The table below lists the density and mean nearest-neighbour distance of 9 crystals of space group Cmcm. I calculated all values with SevenNet-l3i5 in SevenNet.

| crystal | density (g/cm³) | mean nearest-neighbour distance (Å) |
|---|---|---|
| ThAu | 13.50 | 3.06 |
| ThCdSe3 | 7.33 | 2.85 |
| SrCuBiO3 | 6.99 | 2.22 |
| ZnTe | 6.61 | 2.88 |
| SrCuBiSe3 | 6.45 | 2.70 |
| AlMoB | 6.30 | 2.16 |
| LaMnSi2 | 5.59 | 2.57 |
| SrCuBiS3 | 5.49 | 2.57 |
| CaSn | 4.28 | 3.11 |

Of all entries, ThAu has the highest density, at 13.50 g/cm³, and CaSn the lowest, at 4.28 g/cm³. Sorting the table by density does not bring the mean nearest-neighbour distance values into any recognizable order. Take the series SrCuBiO3 6.99 g/cm³, SrCuBiS3 5.49 g/cm³, SrCuBiSe3 6.45 g/cm³. One element goes down its group step by step, yet the density does not change in one direction.